Density and volume per atom of crystals of four elements

What follows are the calculated density and volume per atom of 11 crystals of four elements. The method was MACE-MPA-0, and the program was MACE 0.3.16. The calculations did not produce the mean atomic mass. It follows from the formula of each crystal.

```
crystal,structure,density (g/cm³),volume per atom (Å³),mean atomic mass (u)
Li2AlGaO4,C2/m,4.2,8.711,22
Hf2SiGeO8,Cmm2,7.6,10.603,49
MnFe3NiPt,P4mm,10.7,12.267,79
LuYSi2O7,C2,5.0,13.062,39
CoNiAsP,Pmm2,7.0,13.162,56
KLaTa2O6,P4/mmm,7.9,13.286,64
FeNiPdIr,Pmmm,12.8,13.401,103
AlCuRuW,Pmmm,10.9,14.269,94
CuAuPdSn,Pmm2,12.0,16.855,121
AlIn2Sb2As,P3m1,5.0,31.681,96
Cs4Si2As3P,Cm,4.0,34.993,84
```

Look down the table, and a pattern appears. A higher mean atomic mass generally goes with a larger volume per atom. The tendency does not hold for FeNiPdIr and Cs4Si2As3P. Of the two, FeNiPdIr has the higher mean atomic mass, at 103 u compared with 84 u. But its volume per atom of 13.401 Å³ is smaller than the 34.993 Å³ of Cs4Si2As3P. The tendency also breaks down for MnFe3NiPt and CoNiAsP. With 79 u, MnFe3NiPt has a higher mean atomic mass than CoNiAsP, which has 56 u. Even so, the volume per atom of MnFe3NiPt is smaller, at 12.267 Å³ versus 13.162 Å³. The mean volume per atom comes to 26.612 Å³ for the 3 crystals that contain arsenic. It comes to 12.807 Å³ for all the others.